**Crystals of space group Pm-3m that contain oxygen, calculated formation energy, density and lattice parameter a**

For 11 crystals of space group Pm-3m that contain oxygen, formation energy, density and lattice parameter a were calculated with PBEsol using the unnamed code and are tabulated below.

```
crystal,formation energy (eV/atom),density (g/cm³),a (Å)
CeZr3O8,-3.450,6.59,5.1488
Zr3VO8,-3.068,6.07,4.9855
TiO,-2.568,4.85,4.0335
Ca3NbO4,-2.548,4.65,4.6263
Sr3VO4,-2.298,5.22,4.9364
VBe3O4,-1.879,4.05,3.8760
MgZn3O4,-1.716,6.14,4.2540
Ca3ZnO,-1.250,3.09,4.7647
Zr4O,-1.183,6.96,4.4962
Sr3ZnO,-1.112,4.31,5.0995
Ba3ZnO,-1.048,5.29,5.3697
```

The largest lattice parameter a belongs to Ba3ZnO, at 5.3697 Å. The smallest lattice parameter a belongs to VBe3O4, at 3.8760 Å. Across the table, lattice parameter a and density vary without a clear relation.